### A table of density, bulk modulus and transverse speed of sound for crystals that contain strontium

Here are 12 crystals that contain strontium, each with its density, bulk modulus and transverse speed of sound as calculated with HSE06 in the unnamed code.

<table>
<tr><th>crystal</th><th>density (g/cm³)</th><th>bulk modulus (GPa)</th><th>transverse speed of sound (km/s)</th></tr>
<tr><td>SrMnSO6 (P312)</td><td>4.31</td><td>132.9</td><td>4.0</td></tr>
<tr><td>Sr4CaO5 (I4/m)</td><td>4.75</td><td>95.7</td><td>3.6</td></tr>
<tr><td>SrMnTeO6 (P312)</td><td>5.04</td><td>109.7</td><td>3.3</td></tr>
<tr><td>BaSr3CaO5 (Cm)</td><td>5.00</td><td>90.1</td><td>3.3</td></tr>
<tr><td>SrPbO3 (cubic perovskite)</td><td>7.61</td><td>134.3</td><td>3.1</td></tr>
<tr><td>Sr4MnCuO6 (C2/m)</td><td>5.20</td><td>89.7</td><td>3.0</td></tr>
<tr><td>Sr2NiCuP2 (P-6m2)</td><td>4.89</td><td>75.3</td><td>3.0</td></tr>
<tr><td>SrZnCuGe2 (I-4m2)</td><td>6.16</td><td>68.0</td><td>2.8</td></tr>
<tr><td>BaSrCa2Sb2O (Imm2)</td><td>4.48</td><td>37.5</td><td>2.4</td></tr>
<tr><td>SrTiNiAs2 (I-4m2)</td><td>5.65</td><td>70.6</td><td>2.3</td></tr>
<tr><td>SrCuAuGe2 (I-4m2)</td><td>8.14</td><td>77.1</td><td>2.3</td></tr>
<tr><td>SrNiF6 (R-3m)</td><td>4.36</td><td>55.9</td><td>2.2</td></tr>
</table>

The bulk modulus mostly goes up with the transverse speed of sound. Compare Sr4CaO5 and SrPbO3. The transverse speed of sound is 3.6 km/s for Sr4CaO5 and 3.1 km/s for SrPbO3, so Sr4CaO5 has the higher transverse speed of sound. Still, its bulk modulus of 95.7 GPa is lower than the 134.3 GPa of SrPbO3.

Another exception is SrZnCuGe2 compared with SrCuAuGe2. Its transverse speed of sound is higher, 2.8 km/s against 2.3 km/s. Its bulk modulus, at 68.0 GPa, is nonetheless lower than that of SrCuAuGe2, at 77.1 GPa. The transverse speed of sound is highest for SrMnSO6 (4.0 km/s) and lowest for SrNiF6 (2.2 km/s).